This table collects the surface energy and mean nearest-neighbour distance of 12 films that contain bismuth. The values come from SevenNet-l3i5 calculations carried out in SevenNet.

| crystal | crystal structure | film | surface energy (J/m²) | mean nearest-neighbour distance (Å) |
|---|---|---|---|---|
| AlBiO3(11-20) | R3c | 8.1 Å | 0.98 | 1.932 |
| AuBiO3(010) | Ama2 | 6.6 Å | 0.58 | 2.051 |
| Bi4Te3(11-20) | R-3m | 8.9 Å | 0.27 | 3.004 |
| Ga5BiSb4(11-20) | R3m | 8.9 Å | 0.36 | 2.666 |
| Mn2BiSb(11-20) | P-6m2 | 6.3 Å | 0.84 | 2.750 |
| GaNi2Bi(010) | Pmc2_1 | 6.0 Å | 0.41 | 2.448 |
| TlBi(110) | zinc blende | 5.0 Å | 0.19 | 3.001 |
| GaCu2Bi(11-20) | P-6m2 | 6.1 Å | 0.55 | 2.556 |
| Bi4PClO4(010) | C2/m | 7.8 Å | 0.42 | 2.320 |
| In2Ni3Bi2(001) | C2/m | 15.6 Å | 0.54 | 2.623 |
| K2BiSbTe4(010) | C2/m | 6.7 Å | 0.34 | 3.161 |
| Li2NbBiO6(11-20) | R-3 | 5.2 Å | 0.73 | 1.966 |

Where the surface energy is higher, the mean nearest-neighbour distance is mostly smaller. An exception is Mn2BiSb(11-20). With a higher surface energy than Bi4PClO4(010) (0.84 J/m² and 0.42 J/m²), it has the larger mean nearest-neighbour distance (2.750 Å and 2.320 Å).